Computed density, bulk modulus and density of states near the Fermi level of selected crystals that contain ruthenium

The table below gives the density, bulk modulus and density of states near the Fermi level of 7 crystals that contain ruthenium, which I calculated with HSE06 in the unnamed plane-wave code.

```
crystal            density (g/cm³)  bulk modulus (GPa)  DOS within 0.2 eV of the Fermi level (states/eV per atom)
VRu3 (Cu3Au type)             11.1                 322                                                        0.9
RuO2 (rutile)                  7.2                 302                                                        0.2
RuMoGe (P-6m2)                10.5                 266                                                        0.2
NbRuGe (P-6m2)                 9.8                 235                                                        0.4
VRuGe (P-6m2)                  9.1                 234                                                        0.5
Ti3Ru (Cmcm)                   6.5                 161                                                        0.6
Al5Ru (Pmmm)                   4.4                 125                                                        0.3
```

- The density is highest for VRu3 and lowest for Al5Ru.
- On the whole, the density rises with the bulk modulus, though not for every pair.
- RuO2 goes against this. Its bulk modulus is higher than that of NbRuGe (302 GPa against 235 GPa), yet its density is lower (7.2 g/cm³ against 9.8 g/cm³).
- I find a mean density of 9.8 g/cm³ for the 3 crystals that contain germanium and of 7.3 g/cm³ for the remainder.